Crystals of space group C2 compared by minimum direct gap and formation energy

None of the values in this table are measured. The minimum direct gap and formation energy of these 9 crystals of space group C2 come from PBE calculations carried out in GPAW. One column is not a result of the calculations at all: the mean atomic mass is given by the formula.

\begin{tabular}{lrrr}
\hline
crystal & minimum direct gap (eV) & formation energy (eV/atom) & mean atomic mass (u) \\
\hline
Ag6TeSCl2 & 0.492 & -0.2056 & 88 \\
GeTe4C & 0.553 & 0.5062 & 99 \\
SnO2 & 2.263 & -1.2834 & 50 \\
GeCO4 & 2.540 & -1.2843 & 25 \\
LaYNb2O8 & 3.798 & -3.1731 & 45 \\
Mg2Cd2P2BrCl & 1.984 & -0.7445 & 56 \\
Si11Ge & 0.710 & 0.0060 & 32 \\
CdHg5Se6 & 0.857 & -0.2597 & 132 \\
GaHgTeSe & 1.137 & -0.2155 & 119 \\
\hline
\end{tabular}

- A higher formation energy usually goes with a smaller minimum direct gap in this table. This is a tendency, and it has exceptions.
- GeTe4C and Ag6TeSCl2 run against this: GeTe4C has the higher formation energy (0.5062 eV/atom against -0.2056 eV/atom), yet its minimum direct gap is larger (0.553 eV against 0.492 eV).
- Among the crystals that contain oxygen, of which there are 3, the minimum direct gap averages 2.867 eV. The rest of the table averages 0.956 eV.